Summary of lattice parameter a, band gap and density for crystals of space group Fm-3m that contain fluorine

Calculations with r2SCAN in the unnamed plane-wave code gave the lattice parameter a, band gap and density listed here for 16 crystals of space group Fm-3m that contain fluorine.

```
crystal    a (Å)  band gap (eV)  density (g/cm³)
Rb3CeF6    9.816          0.697            3.585
CeTl3F6    9.721          0.000            6.271
Cs2RbInF6  9.464          6.355            4.546
Cs2InTlF6  9.457          4.603            5.490
Cs2ZrF6    9.237          7.891            3.970
Cs2InAgF6  9.057          2.756            5.387
Cs2PtF6    9.033          3.350            5.181
K3MoF6     8.999          2.288            2.982
Cs2NaInF6  8.887          6.510            4.898
CaZrF6     8.533          7.701            2.622
CaHfF6     8.506          8.252            3.589
CaTiF6     8.241          5.390            2.396
GeF3       8.053          4.279            3.298
ZrCoF6     8.050          0.000            3.364
ZrCuF6     8.020          0.000            3.461
SiF3       7.779          4.636            2.401
```

Where the lattice parameter a was larger, the density was usually higher too. A counterexample was Rb3CeF6 compared with Cs2InAgF6. Its lattice parameter a of 9.816 Å exceeded the 9.057 Å of Cs2InAgF6, but its density of 3.585 g/cm³ was lower than the 5.387 g/cm³ of Cs2InAgF6. CaZrF6 and ZrCuF6 likewise departed from the tendency. With 8.533 Å, CaZrF6 had a larger lattice parameter a than ZrCuF6, which had 8.020 Å, but the density of CaZrF6 (2.622 g/cm³) was lower than that of ZrCuF6 (3.461 g/cm³). For the crystals that contain caesium, 6 in all, the mean lattice parameter a came to 9.189 Å. The others averaged 8.572 Å. A close match in lattice parameter a between Cs2InAgF6 and K3MoF6, 9.057 Å and 8.999 Å, did not carry over to the density, which was 5.387 g/cm³ and 2.982 g/cm³.